The table below lists the minimum direct gap, electron affinity and ionisation energy of 10 films that contain aluminium, all of which were calculated with LDA in VASP. The geometries entering the calculations had been obtained earlier by relaxation with PBEsol.

```
crystal,crystal structure,film,minimum direct gap (eV),electron affinity (eV),ionisation energy (eV)
Al2AsP(100),Pmn2_1,5.9 Å,0.36,5.350,5.635
Al3As2P(100),I-4m2,6.0 Å,0.51,5.345,5.598
Al4GaAs5(100),Imm2,6.0 Å,0.52,5.255,5.479
AlIn2As3(010),Imm2,6.3 Å,0.88,4.842,5.194
AlSb(11-20),–,"11 Å, Sb at the surface",1.29,4.124,5.194
AlGaIn2P4(010),Cm,10.0 Å,1.59,4.218,5.559
Al2CS(11-20),R3m,3.4 Å,1.74,3.289,5.024
Sc2Al3GaN6(10-10),–,"9 Å, Sc at the surface",2.13,2.043,4.137
La2AlGaO6(100),I4/m,10.8 Å,3.29,3.274,6.512
LiAlO2(001),P4_12_12,4.7 Å,3.49,2.919,6.407
```

Crystals with a larger electron affinity tend to have a smaller minimum direct gap, although the trend is not strict. An exception to the trend appears when AlGaIn2P4(010) is compared with AlSb(11-20). The electron affinity of AlGaIn2P4(010), 4.218 eV, is larger than that of AlSb(11-20), 4.124 eV, and still its minimum direct gap is larger, 1.59 eV against 1.29 eV. A close match in electron affinity between Al2CS(11-20) and La2AlGaO6(100), 3.289 eV compared with 3.274 eV, does not carry over to the minimum direct gap, which is 1.74 eV for the former and 3.29 eV for the latter.